### Computed in-plane Young's modulus, electron affinity, band gap and ionisation energy for single layers

Below are 12 single layers with their in-plane Young's modulus, electron affinity, band gap and ionisation energy. All values were calculated with PBEsol in VASP 6.6.1.

| crystal | in-plane Young's modulus (N/m) | electron affinity (eV) | band gap (eV) | ionisation energy (eV) |
|---|---|---|---|---|
| CuI | 35.95 | 2.6 | 2.107 | 4.688 |
| BP | 136.17 | 4.3 | 0.871 | 5.167 |
| B6P5N | 146.86 | 4.0 | 1.215 | 5.194 |
| CuCl | 22.03 | 4.0 | 1.416 | 5.396 |
| Ge2Sb2S5 | 140.60 | 4.9 | 0.508 | 5.438 |
| ZnI2 | 31.39 | 4.1 | 1.960 | 6.013 |
| CaI2 | 17.47 | 2.9 | 3.739 | 6.665 |
| ZnHgBr4 | 20.17 | 4.8 | 1.972 | 6.729 |
| CaZnBr4 | 26.51 | 3.9 | 3.388 | 7.316 |
| LiBr | 9.85 | 2.0 | 5.354 | 7.330 |
| ZnHgCl4 | 18.97 | 4.8 | 2.593 | 7.367 |
| Mg3BrCl5 | 36.92 | 2.2 | 5.649 | 7.868 |

Of all the crystals here, Ge2Sb2S5 has the largest electron affinity (4.9 eV) and LiBr the smallest (2.0 eV). In most cases a larger band gap goes with a smaller electron affinity, although there are exceptions. There are exceptions, such as ZnHgCl4 compared with B6P5N. The band gap is larger for ZnHgCl4, at 2.593 eV rather than 1.215 eV, and yet the electron affinity is larger, at 4.8 eV rather than 4.0 eV. The mean electron affinity is 4.4 eV for the 4 crystals that contain zinc and 3.4 eV for all the others.